Computed formation energy, band gap and volume per atom for a set of crystals of space group R3 that contain selenium

The table below lists the formation energy, band gap and volume per atom of 11 crystals of space group R3 that contain selenium, as calculated with PBEsol in VASP. Mean atomic masses were derived from the formulas and are not outputs of the calculations.

```
crystal      mean atomic mass (u)  formation energy (eV/atom)  band gap (eV)  volume per atom (Å³)
Pd4SeS7                        61                     -0.2932           0.00                  17.1
Pd4TeSe7                       92                     -0.2971           0.00                  20.0
Pt3TeSe3S2                    113                     -0.3935           0.00                  20.1
Zn3SeS2                        57                     -0.7538           1.73                  20.3
ScAl2GaSe6                     64                     -0.8915           0.73                  21.5
ScAl2InSe6                     69                     -0.9142           1.29                  22.4
NaLiTaNbSe6                    78                     -0.7142           0.38                  22.6
AlGaIn2Se6                     80                     -0.5383           0.00                  23.1
Cd3SeS2                        80                     -0.5954           0.83                  25.9
Hg3SeS2                       124                     -0.1756           0.00                  26.7
K6NbAsSe8                      65                     -0.9249           1.33                  30.9
```

An inverse relation between band gap and formation energy is observed: a larger band gap mostly goes with a lower formation energy. This does not hold for Zn3SeS2 compared with ScAl2InSe6. With a larger band gap, 1.73 eV versus 1.29 eV, Zn3SeS2 nonetheless has a higher formation energy, -0.7538 eV/atom versus -0.9142 eV/atom. In Zn3SeS2 1.73 eV, Cd3SeS2 0.83 eV, Hg3SeS2 0.00 eV, where one element is exchanged for successive members of the same group, the band gap drops from each compound to the next.